This page collects calculated maximum atomic spin moment and minimum direct gap for 6 crystals of three elements. The calculations used r2SCAN in VASP.

```
crystal	structure	max. spin moment of an atom (μB)	minimum direct gap (eV)
HfNiO3	R3c	1.6	2.80
MgMnO2	P2_1/m	4.5	2.42
ZrNiO3	R3c	1.6	2.77
KFeSe2	C2/c	3.4	1.22
LaCrO3	R-3c	2.7	2.42
MnRh2O4	spinel	4.4	1.18
```

Where the maximum atomic spin moment is larger, the minimum direct gap is usually smaller. Compare MgMnO2 (maximum atomic spin moment 4.5 μB, minimum direct gap 2.42 eV) with KFeSe2 (maximum atomic spin moment 3.4 μB, minimum direct gap 1.22 eV). Here the crystal with the larger maximum atomic spin moment has the larger minimum direct gap.